Using SevenNet at the SevenNet-0 level, I obtained the elastic constant C12, longitudinal speed of sound and volume per atom for 8 crystals that contain strontium, as tabulated below.

```
crystal            structure  C12 (GPa)  longitudinal speed of sound (km/s)  volume per atom (Å³)
BaSrNb2O6              Fm-3m     101.99                               6.653                 14.01
Sr4As2O               I4/mmm      23.96                               3.908                 28.02
Sr2CaO3                P-3m1      51.84                               5.960                 16.45
Sr3MgO4               P4/mmm      50.65                               5.853                 16.01
SrLaTiAlO6             F-43m     121.01                               7.388                 11.64
Sr3ZrRuO7               I4mm      56.60                               6.159                 14.64
SrMnTeO6                P312      79.38                               5.319                 14.03
SrSnO3      cubic perovskite      76.35                               6.318                 13.91
```

Crystals with a higher longitudinal speed of sound tend to have a smaller volume per atom. Compare Sr2CaO3 and SrMnTeO6. The longitudinal speed of sound of Sr2CaO3 is higher (5.960 km/s against 5.319 km/s), but its volume per atom is larger (16.45 Å³ against 14.03 Å³), contrary to the tendency.